## Computed minimum optical phonon frequency, volume per atom and formation energy for a set of crystals that contain germanium

The table below lists the minimum optical phonon frequency, volume per atom and formation energy of 17 crystals that contain germanium, all calculated with MACE-MPA-0 in MACE 0.3.16.

\begin{tabular}{lrrr}
\hline
crystal & min. optical phonon at Γ (cm⁻¹) & volume per atom (Å³) & formation energy (eV/atom) \\
\hline
GeSn3Pb4 (Cm) & 21 & 37.396 & 0.19 \\
Si3GeSn2 (P3m1) & 53 & 25.610 & 0.12 \\
Si5Ge6Sn (Cm) & 62 & 22.762 & 0.05 \\
Si6GeC5 (P31m) & 163 & 12.211 & 0.03 \\
Mn5NiGeSn (Amm2) & 68 & 13.325 & -0.02 \\
VWGe4 (P4/mmm) & 105 & 15.152 & -0.04 \\
Si5GeC4 (I-4m2) & 112 & 12.161 & -0.08 \\
CaGe2Sn2 (P-3m1) & 57 & 26.878 & -0.17 \\
Pt7SiGe (P3m1) & 44 & 15.793 & -0.25 \\
GeSnS2 (R-3m) & -56 & 22.569 & -0.29 \\
HfCoSi2Ge2 (R3m) & 90 & 16.249 & -0.30 \\
Ta2W2Si7Ge (Pm) & 113 & 14.133 & -0.33 \\
NbWSi3Ge (Amm2) & 136 & 14.307 & -0.34 \\
Co2Pt2SiGe3 (Pm) & 65 & 14.649 & -0.40 \\
PdPtSiGe (Pmn2\_1) & 53 & 15.786 & -0.56 \\
BaSrGe2S6 (P-6m2) & -56 & 23.700 & -0.89 \\
Ge3PbO8 (C2/m) & 90 & 10.868 & -1.51 \\
\hline
\end{tabular}

Si5Ge6Sn and GeSnS2 have almost equal volume per atom, 22.762 Å³ and 22.569 Å³, yet their minimum optical phonon frequency is quite different: 62 cm⁻¹ for the first and -56 cm⁻¹ for the second. The volume per atom and the minimum optical phonon frequency broadly run against each other: where the volume per atom is larger, the minimum optical phonon frequency is usually lower. A counterexample is provided by NbWSi3Ge and Ge3PbO8. With a volume per atom of 14.307 Å³, NbWSi3Ge lies above Ge3PbO8 at 10.868 Å³, but its minimum optical phonon frequency, at 136 cm⁻¹, is higher than the 90 cm⁻¹ found for Ge3PbO8. The pair of CaGe2Sn2 and GeSnS2 also runs against the trend. The volume per atom of CaGe2Sn2 is larger, at 26.878 Å³ compared with 22.569 Å³ for GeSnS2, but its minimum optical phonon frequency of 57 cm⁻¹ is higher than the -56 cm⁻¹ found for GeSnS2. If we separate out the 3 crystals that contain tungsten, their mean minimum optical phonon frequency comes to 118 cm⁻¹, while the rest average 55 cm⁻¹. Where the table lists a negative frequency, the mode is in fact imaginary. Such a mode indicates that the structure is not stable in this form. Calculations of this kind do not tell us whether all of these crystals can be made, and some of them exist only on paper.